**Band gaps across crystals that contain tellurium**

This table holds calculated values of the band gaps for 18 crystals that contain tellurium. The calculations were done in PySCF at the HSE06 level. We take the crystal structures as relaxed earlier with PBEsol. The mean atomic mass follows from the formula and does not depend on the calculations.

```
crystal              mean atomic mass (u)  band gap (eV)
K2Te (antifluorite)                  68.6           2.91
Li2GaInTe4 (I-4)                     88.6           2.22
ZnTe (wurtzite)                      96.5           2.04
Zn4TeSe2S (P-42m)                    72.4           1.85
Cd3Te2Se (I-4m2)                    111.9           1.21
VCu3Te4 (P-43m)                      94.0           1.17
Cd4TeSe2S (P-42m)                    95.9           1.16
BiSbTe2Se2 (C2/m)                   124.0           0.85
SnPbTeSe (R3m)                      133.1           0.39
TlBiTe2 (R-3m)                      167.1           0.29
GeTe (rock salt)                    100.1           0.29
CdHg3Te4 (P-43m)                    153.1           0.26
Cd2HgTe2Se (P3m1)                   126.6           0.25
Hg4TeSe3 (P-43m)                    145.9           0.00
Hg2TeSe (P3m1)                      151.9           0.00
LaAlTe3 (I-4m2)                     109.7           0.00
HgTe (zinc blende)                  164.1           0.00
Hg2TeS (P-4m2)                      140.2           0.00
```

Crystals with a higher mean atomic mass mostly have a smaller band gap, although this is a tendency rather than a strict rule. An exception appears with TlBiTe2 and LaAlTe3. The band gap of TlBiTe2 is larger (0.29 eV, against 0.00 eV for LaAlTe3), even though TlBiTe2 has the higher mean atomic mass (167.1 u, against 109.7 u).

Likewise, CdHg3Te4 and Hg2TeS do not follow the tendency. With 153.1 u, the mean atomic mass of CdHg3Te4 is higher than the 140.2 u of Hg2TeS, but its band gap of 0.26 eV is larger than the 0.00 eV found for Hg2TeS. For the 6 crystals that contain mercury, the mean band gap comes to 0.09 eV. The remaining crystals average 1.20 eV.